## Worked example: maximum gap near the Fermi level, distance to the site's neighbours, change in volume per atom and substitution energy for carbon-doped crystals that contain nitrogen

We consider 15 carbon-doped crystals that contain nitrogen. For each of them, maximum gap near the Fermi level, distance to the site's neighbours, change in volume per atom and substitution energy were calculated with r2SCAN, using the unnamed code.

\begin{tabular}{lrrrrrr}
\hline
crystal & crystal structure & defect & max. gap near the Fermi level (eV) & mean distance to neighbours (Å) & change in volume (\%) & substitution energy (eV) \\
\hline
YN & P6\_3/mmc & C-doped, cell of 48 atoms & 0.522 & 2.4324 & 0.5 & 4.139 \\
ScAlN2 & C2/m & C-doped, cell of 48 atoms & 1.010 & 2.1570 & 0.6 & 4.359 \\
Ga3AlN4 & P3m1 & C-doped, cell of 32 atoms & 2.365 & 1.9579 & 0.7 & 3.598 \\
AlN & zinc blende & C-doped, cell of 54 atoms & 2.985 & 1.9470 & 0.7 & 5.176 \\
Al4GaInN6 & Cm & C-doped, cell of 48 atoms & 1.932 & 2.0009 & 0.7 & 4.654 \\
InAlN2 & Cm & C-doped, cell of 32 atoms & 1.027 & 2.0811 & 0.8 & 3.746 \\
Sc4InN5 & C2/m & C-doped, cell of 30 atoms & 0.815 & 2.2858 & 0.8 & 4.150 \\
Sc2InN3 & Immm & C-doped, cell of 30 atoms & 1.370 & 2.2857 & 0.8 & 3.906 \\
ScInN2 & Pmn2\_1 & C-doped, cell of 32 atoms & 0.978 & 2.2018 & 0.9 & 4.109 \\
Si3Ge3N8 & P-6 & C-doped, cell of 42 atoms & 2.079 & 1.8521 & 0.9 & 3.053 \\
YSc2In2N5 & Imm2 & C-doped, cell of 30 atoms & 0.551 & 2.3385 & 0.9 & 3.701 \\
Al3GaIn2N6 & P3m1 & C-doped, cell of 36 atoms & 0.854 & 2.0145 & 1.0 & 4.473 \\
Hf3Ge3N8 & Imm2 & C-doped, cell of 28 atoms & 0.598 & 2.1559 & 1.3 & 3.361 \\
Ca3LiMgB3N6 & R-3m & C-doped, cell of 28 atoms & 1.550 & 1.4219 & 1.4 & 4.128 \\
Li4HN & I4\_1/a & C-doped, cell of 24 atoms & 0.675 & 2.1511 & 3.5 & 3.758 \\
\hline
\end{tabular}

There is a general trend between the distance to the site's neighbours and the maximum gap near the Fermi level. It is not strict, but a larger distance to the site's neighbours mostly means a smaller maximum gap near the Fermi level. An example against the trend is C-doped Sc2InN3 compared with C-doped Al3GaIn2N6. With 2.2857 Å against 2.0145 Å, C-doped Sc2InN3 has the larger distance to the site's neighbours. Its maximum gap near the Fermi level, however, is larger: 1.370 eV against 0.854 eV. Look at the column for the maximum gap near the Fermi level. Its largest entry, 2.985 eV, is that of C-doped AlN. Its smallest entry, 0.522 eV, is that of C-doped YN.

We consider neutral defects only. Each energy assumes that atoms are exchanged with the pure elements.